Calculated effective electron mass, effective hole mass, minimum optical phonon frequency and formation energy are tabulated for 8 crystals of four elements. Calculations were done with PBEsol in the unnamed plane-wave code.

\begin{tabular}{lrrrr}
\hline
crystal & electron mass (mₑ) & hole mass (mₑ) & min. optical phonon at Γ (cm⁻¹) & formation energy (eV/atom) \\
\hline
AlGaIn4P6 (P3m1) & 0.1 & 0.21 & 36.1 & -0.27 \\
AlGa2In3P6 (P3m1) & 0.2 & 0.25 & 36.9 & -0.30 \\
Mg2ZnCd2S5 (Imm2) & 0.2 & 0.51 & 42.9 & -0.98 \\
Al2GaInN4 (Pm) & 0.2 & 0.55 & 114.7 & -0.82 \\
Sr2HfPbO6 (Fm-3m) & 0.3 & 1.23 & -190.6 & -2.53 \\
SrAlGaS4 (P4/nbm) & 0.4 & 0.87 & 58.1 & -1.34 \\
KLiTa2O6 (R32) & 0.5 & 2.22 & -155.1 & -2.68 \\
BaZrGa2O6 (P4/mmm) & 0.6 & 1.09 & -279.2 & -2.30 \\
\hline
\end{tabular}

BaZrGa2O6 has the largest effective electron mass in the table, at 0.6 mₑ. AlGaIn4P6 has the smallest, at 0.1 mₑ. Where the effective electron mass is larger, the effective hole mass is usually larger as well. Compare SrAlGaS4 (effective electron mass 0.4 mₑ, effective hole mass 0.87 mₑ) with Sr2HfPbO6 (effective electron mass 0.3 mₑ, effective hole mass 1.23 mₑ). SrAlGaS4 has the larger effective electron mass, yet the smaller effective hole mass. A mean effective electron mass of 0.5 mₑ is found for the 3 crystals that contain oxygen, against 0.2 mₑ for the rest.

Any frequency given as negative is imaginary. The presence of such a mode indicates that the structure is unstable in this form.